The table lists the minimum optical phonon frequency and longitudinal speed of sound of 13 crystals of space group P4/mmm, calculated with PBEsol in GPAW.

| crystal | min. optical phonon at Γ (cm⁻¹) | longitudinal speed of sound (km/s) |
|---|---|---|
| TiVC2 | 290 | 10.318 |
| Al2NiRu | 167 | 6.892 |
| HfTaC2 | 163 | 6.578 |
| Ba2TaAlO6 | 104 | 6.571 |
| Al3Cu | 98 | 6.413 |
| TiNbRu2 | 142 | 6.163 |
| Al2CuRh | 131 | 6.091 |
| ZrHfSiB | 109 | 5.566 |
| PtWMo2 | 127 | 5.496 |
| TiTaRu2 | 130 | 5.494 |
| TaNbGa6 | 85 | 5.405 |
| Ge4Se3S | −100 | 4.947 |
| MnZn2 | 53 | 4.614 |

In general, a higher longitudinal speed of sound goes with a higher minimum optical phonon frequency in this table, although the relation does not hold for every pair. An exception to this tendency is Al3Cu: its longitudinal speed of sound is higher than that of TiTaRu2 (6.413 km/s against 5.494 km/s), yet its minimum optical phonon frequency is lower (98 cm⁻¹ against 130 cm⁻¹). When the table is divided into the 3 crystals that contain titanium and the rest, mean values of the longitudinal speed of sound of 7.325 km/s and 5.857 km/s are found. Negative frequencies in the table above stand for imaginary phonon frequencies, and their presence means that the structure is not stable in the form considered.